Crystals of four elements compared by effective hole mass, effective electron mass, net spin moment per atom and band gap

The effective hole mass, effective electron mass, net spin moment per atom and band gap of 7 crystals of four elements were calculated with HSE06 in the unnamed code and are gathered in the table that follows.

```
crystal              hole mass (mₑ)  electron mass (mₑ)  net moment per atom (μB)  band gap (eV)
SrMnWO6 (P312)                 2.38                2.45                      0.33           3.85
SrMnSO6 (P312)                 2.25                1.23                      0.33           3.76
SrMnTeO6 (P312)                2.88                2.11                      0.33           4.02
GdY3Sc4O12 (Pm)                0.97                1.91                      0.35           6.30
FeAg2GeSe4 (Pmn2_1)            0.34                0.13                      0.50           1.13
GdYSc2O6 (Pmn2_1)              0.97                1.76                      0.70           6.24
Gd3YSc4O12 (Pm)                0.98                1.59                      1.05           6.18
```

Separating out the 3 crystals that contain gadolinium gives a mean net spin moment per atom of 0.70 μB for that group and 0.37 μB for the remainder. As a rule, though with exceptions, a crystal whose net spin moment per atom is larger has a smaller effective hole mass. Not every pair follows it, however. For Gd3YSc4O12 the net spin moment per atom is 1.05 μB and for FeAg2GeSe4 it is 0.50 μB, so Gd3YSc4O12 has the larger net spin moment per atom, but its effective hole mass of 0.98 mₑ is larger than the 0.34 mₑ found for FeAg2GeSe4.